**Films that contain oxygen: ionisation energy, band gap and electron affinity**

All ionisation energy, band gap and electron affinity values in the following table come from LDA calculations in GPAW 26.7.0. The table covers 8 films that contain oxygen. I took crystal structures that had already been relaxed with r2SCAN.

<table>
<tr><th>crystal</th><th>crystal structure</th><th>film</th><th>ionisation energy (eV)</th><th>band gap (eV)</th><th>electron affinity (eV)</th></tr>
<tr><td>CuBiSeO(100)</td><td>P4/nmm</td><td>7.8 Å</td><td>4.518</td><td>0.4</td><td>4.083</td></tr>
<tr><td>ZnSn2O3(100)</td><td>C2/m</td><td>13.3 Å</td><td>4.886</td><td>1.6</td><td>3.247</td></tr>
<tr><td>MgO(11-20)</td><td>wurtzite</td><td>13.2 Å</td><td>6.002</td><td>3.1</td><td>2.912</td></tr>
<tr><td>ZnO(110)</td><td>zinc blende</td><td>6.4 Å</td><td>6.280</td><td>1.3</td><td>4.963</td></tr>
<tr><td>SiGeO4(001)</td><td>P-42_1m</td><td>16.8 Å</td><td>6.410</td><td>0.9</td><td>5.554</td></tr>
<tr><td>Al4GeO8(001)</td><td>C2/m</td><td>7.6 Å</td><td>6.883</td><td>1.9</td><td>5.023</td></tr>
<tr><td>CdSeO4(100)</td><td>Pmn2_1</td><td>13.1 Å</td><td>8.160</td><td>2.0</td><td>6.135</td></tr>
<tr><td>Ta2O5(001)</td><td>C2/c</td><td>8.0 Å</td><td>8.600</td><td>2.9</td><td>5.727</td></tr>
</table>

I see a tendency for electron affinity and ionisation energy to go up together, with some exceptions. Among the exceptions I count CuBiSeO(100) and MgO(11-20). Here the crystal with the larger electron affinity, CuBiSeO(100) (4.083 eV against 2.912 eV), has the lower ionisation energy (4.518 eV against 6.002 eV).